The table below lists the maximum zone-centre phonon frequency without LO shift, lattice parameter a and minimum optical phonon frequency of 12 crystals with the wurtzite structure. All values were calculated with PET-OMat-S in UPET 0.3.1.

| crystal | max. phonon at Γ, no LO shift (cm⁻¹) | a (Å) | min. optical phonon at Γ (cm⁻¹) |
|---|---|---|---|
| LiF | 524.1 | 3.120 | 136.3 |
| AcN | 398.6 | 4.256 | 61.0 |
| CdS | 281.3 | 4.206 | 43.9 |
| CdTe | 134.3 | 4.681 | 28.0 |
| CdO | 428.0 | 3.684 | 65.2 |
| SiSn | 333.7 | 4.286 | 45.4 |
| InBi | 134.7 | 4.849 | 21.0 |
| AgCl | 190.0 | 4.317 | 25.5 |
| CuCl | 253.7 | 3.804 | 33.8 |
| LiBr | 326.6 | 4.182 | 46.7 |
| LiCl | 368.5 | 3.917 | 75.5 |
| AlSb | 309.4 | 4.399 | 50.1 |

The largest lattice parameter a in the table belongs to InBi (4.849 Å), and the smallest belongs to LiF (3.120 Å). The maximum zone-centre phonon frequency without LO shift and the lattice parameter a mostly move in opposite directions. A crystal with a higher maximum zone-centre phonon frequency without LO shift usually has a smaller lattice parameter a. Comparing AcN with CuCl shows an exception. The maximum zone-centre phonon frequency without LO shift of AcN is higher (398.6 cm⁻¹ against 253.7 cm⁻¹), while its lattice parameter a is larger (4.256 Å against 3.804 Å). The 3 crystals that contain lithium have a mean lattice parameter a of 3.740 Å. For the others, the mean is 4.276 Å.